Minimum optical phonon frequency, elastic constant C12 and elastic constant C13 for a set of crystals of two elements

For 10 crystals of two elements, we calculated the minimum optical phonon frequency, elastic constant C12 and elastic constant C13 using PBEsol as implemented in VASP, and the results are collected here.

| crystal | structure | min. optical phonon at Γ (cm⁻¹) | C12 (GPa) | C13 (GPa) |
|---|---|---|---|---|
| Cu2Ir | I4/mmm | 130 | 173.90 | 193.90 |
| NiPd | P4/mmm | 194 | 126.98 | 182.45 |
| AuPd | P4/mmm | 129 | 139.25 | 173.83 |
| HfAu | P4/nmm | 98 | 135.26 | 127.10 |
| Cu2Si | P-62m | 87 | 135.75 | 99.51 |
| ScAg2 | I4/mmm | 130 | 105.18 | 74.78 |
| LaN | P6_3/mmc | −239 | 123.94 | 70.89 |
| Al3Cd | P-6m2 | 58 | 60.44 | 59.94 |
| WO3 | P6/mmm | −267 | 91.50 | 32.34 |
| SrP | P-62m | 105 | 34.65 | 29.70 |

In this set, the minimum optical phonon frequency spans −267 cm⁻¹ (WO3) to 194 cm⁻¹ (NiPd). Crystals with a higher minimum optical phonon frequency tend to have a higher elastic constant C13 as well. The trend does not hold for SrP and LaN. Although SrP has the higher minimum optical phonon frequency (105 cm⁻¹ versus −239 cm⁻¹), its elastic constant C13 of 29.70 GPa is lower than the 70.89 GPa of LaN.

Following common practice, imaginary phonon frequencies appear as negative numbers in the table. Their presence means the structure, as given, is not stable.